Calculations with MACE-MPA-0 in MACE supply the minimum optical phonon frequency, maximum zone-centre phonon frequency without LO shift and lattice parameter a of 10 crystals of space group R-3c that contain sulfur, and these values make up the table below. The mean atomic mass is given for reference. It is determined by the formula rather than by the calculations.

```
crystal  min. optical phonon at Γ (cm⁻¹)  max. phonon at Γ, no LO shift (cm⁻¹)   a (Å)  mean atomic mass (u)
Al2S3                              160.1                                   373  6.0739                 30.03
Rh2S3                               94.4                                   305  6.1386                 60.40
In2S3                               57.5                                   311  6.6394                 65.16
Ga2S3                               57.2                                   325  6.2188                 47.13
ZnCS3                              −34.7                                   855  5.6591                 34.71
ZrHgS3                             −37.1                                   348  6.6297                 77.60
AlInS3                             −79.8                                   352  6.4073                 47.60
AlGaS3                             −97.0                                   384  6.1759                 38.58
LiNbS3                            −142.7                                   383  6.4058                 39.21
LuScS3                            −184.3                                   349  6.8348                 63.22
```

- A larger lattice parameter a is generally accompanied by a higher mean atomic mass in this table.
- The tendency does not hold in every case. Compare LiNbS3 and Rh2S3: the former has the larger lattice parameter a (6.4058 Å against 6.1386 Å), but its mean atomic mass is lower (39.21 u against 60.40 u).
- LuScS3 and ZrHgS3 provide another counterexample. With 6.8348 Å against 6.6297 Å, LuScS3 has the larger lattice parameter a of the two, but its mean atomic mass, 63.22 u, is lower than the value of 77.60 u for ZrHgS3.

A negative value in the table of phonon frequencies stands for an imaginary frequency. Such a value tells us that the structure is unstable in this form.